Results for crystals of space group P3m1: elastic constant C44 and bulk modulus

The table below lists the elastic constant C44 and bulk modulus of 17 crystals of space group P3m1, calculated with PET-OMat-S in UPET.

| crystal | C44 (GPa) | bulk modulus (GPa) |
|---|---|---|
| NbW2C2N | 222 | 352 |
| Al3B3PN5 | 78 | 211 |
| CoNi4Cu2Pt | 53 | 189 |
| Ti8Al2C3N3 | 128 | 178 |
| Nb2CoNi2Si4 | 65 | 155 |
| NiPtRuSi6 | 33 | 147 |
| Ni3CuAg2 | 37 | 139 |
| Hf3Fe8W | 62 | 123 |
| NiRhBiAs | 28 | 114 |
| MnCoNi | 90 | 100 |
| AlSbPN | 16 | 74 |
| CdHg4S5 | 14 | 51 |
| Zn5CuTe6 | 14 | 43 |
| MnPb2TeSe2 | 26 | 43 |
| Zn2Cd2Te3Se | 14 | 39 |
| Mg2AsI | 5 | 38 |
| Mg2HgTe3 | 10 | 34 |

The highest bulk modulus here is that of NbW2C2N, 352 GPa, and the lowest is found for Mg2HgTe3, 34 GPa. The elastic constant C44 and the bulk modulus broadly move together. A crystal with a higher elastic constant C44 will usually have a higher bulk modulus, though not always. MnCoNi and CoNi4Cu2Pt go against this tendency. The elastic constant C44 is higher for MnCoNi (90 GPa) than for CoNi4Cu2Pt (53 GPa), whereas the bulk modulus of MnCoNi, 100 GPa, is lower than that of CoNi4Cu2Pt, 189 GPa. Comparing Ti8Al2C3N3 with Al3B3PN5 gives another counter-example: the elastic constant C44 of Ti8Al2C3N3 is 128 GPa and that of Al3B3PN5 is 78 GPa, so Ti8Al2C3N3 has the higher elastic constant C44, but its bulk modulus is lower, at 178 GPa against 211 GPa. The mean bulk modulus is 204 GPa among the 4 crystals that contain nitrogen and 93 GPa among the remainder.